A computational survey of reflectance at 589 nm, band gap, extinction coefficient at 193 nm and refractive index at 193 nm in crystals that contain gallium

This table lists 8 crystals that contain gallium together with their reflectance at 589 nm, band gap, extinction coefficient at 193 nm and refractive index at 193 nm, each computed with HSE06 as implemented in VASP 6.6.1.

```
crystal     structure  reflectance at 589 nm (%)  band gap (eV)  extinction coefficient at 193 nm  refractive index at 193 nm
AlGaTeS2         Pmm2                         18            3.2                             1.887                       2.719
Ga3InS6            P1                         17            2.9                             1.523                       2.698
ScGa3N4         P-43m                         16            3.7                             1.056                       3.281
Li2AlGaSe4        I-4                         16            3.6                             1.472                       2.831
Sc3GaN4         P-43m                         17            3.3                             1.471                       2.490
AlGaTeS2         Imm2                         18            2.9                             1.834                       2.603
Mg2GaAgS4       I-42m                         14            3.3                             0.931                       2.652
AlGaAg2Se4        I-4                         21            1.9                             1.581                       2.372
```

The largest band gap in the table belongs to ScGa3N4 (3.7 eV), and the smallest to AlGaAg2Se4 (1.9 eV). In broad terms, the band gap tends to be smaller where the reflectance at 589 nm is higher. Comparing AlGaTeS2 (Pmm2) with Ga3InS6 illustrates a departure from the trend. With a reflectance at 589 nm of 18 % against 17 %, AlGaTeS2 (Pmm2) might be expected to follow the pattern, yet its band gap of 3.2 eV is larger than the 2.9 eV found for Ga3InS6.